**Films with (11-20) faces, calculated electron affinity, surface energy, minimum direct gap and mean nearest-neighbour distance**

This table gives 10 films with (11-20) faces with their electron affinity, surface energy, minimum direct gap and mean nearest-neighbour distance, calculated in Quantum ESPRESSO with PBE.

<table>
<tr><th>crystal</th><th>crystal structure</th><th>film</th><th>electron affinity (eV)</th><th>surface energy (J/m²)</th><th>minimum direct gap (eV)</th><th>mean nearest-neighbour distance (Å)</th></tr>
<tr><td>ScAlN2(11-20)</td><td>P3m1</td><td>8.4 Å</td><td>2.163</td><td>1.4</td><td>2.17</td><td>1.911</td></tr>
<tr><td>ZnSnO3(11-20)</td><td>R3c</td><td>10.7 Å</td><td>6.135</td><td>1.2</td><td>0.85</td><td>1.999</td></tr>
<tr><td>PbSb2O6(11-20)</td><td>P-31m</td><td>10.8 Å</td><td>4.894</td><td>0.9</td><td>2.31</td><td>2.036</td></tr>
<tr><td>AlBN2(11-20)</td><td>P3m1</td><td>8.6 Å</td><td>2.444</td><td>0.8</td><td>2.69</td><td>1.597</td></tr>
<tr><td>Ga3AsPN(11-20)</td><td>P3m1</td><td>5.6 Å</td><td>4.372</td><td>0.5</td><td>0.93</td><td>2.169</td></tr>
<tr><td>Ca2ClF3(11-20)</td><td>R3m</td><td>7.8 Å</td><td>1.509</td><td>0.5</td><td>5.13</td><td>2.300</td></tr>
<tr><td>In3Sb2P(11-20)</td><td>P3m1</td><td>9.1 Å</td><td>3.973</td><td>0.3</td><td>0.79</td><td>2.711</td></tr>
<tr><td>LaCuSO(11-20)</td><td>P-6m2</td><td>4.0 Å</td><td>1.755</td><td>0.3</td><td>2.11</td><td>2.168</td></tr>
<tr><td>Zn4CdSe5(11-20)</td><td>R3m</td><td>8.2 Å</td><td>4.047</td><td>0.3</td><td>1.68</td><td>2.453</td></tr>
<tr><td>Cd2TeSe(11-20)</td><td>P3m1</td><td>9.1 Å</td><td>4.100</td><td>0.2</td><td>1.47</td><td>2.685</td></tr>
</table>

- Mean nearest-neighbour distance spans from 1.597 Å for AlBN2(11-20) to 2.711 Å for In3Sb2P(11-20).
- On the whole, surface energy runs against mean nearest-neighbour distance: the larger the mean nearest-neighbour distance, the lower the surface energy, with exceptions.
- One exception: the mean nearest-neighbour distance of ZnSnO3(11-20) is larger than that of AlBN2(11-20), 1.999 Å against 1.597 Å, yet its surface energy, 1.2 J/m², is higher than 0.8 J/m².
- The same holds for Ca2ClF3(11-20) and LaCuSO(11-20), with 2.300 Å and 2.168 Å for mean nearest-neighbour distance, and 0.5 J/m² and 0.3 J/m² for surface energy. So Ca2ClF3(11-20) combines the larger mean nearest-neighbour distance with the higher surface energy.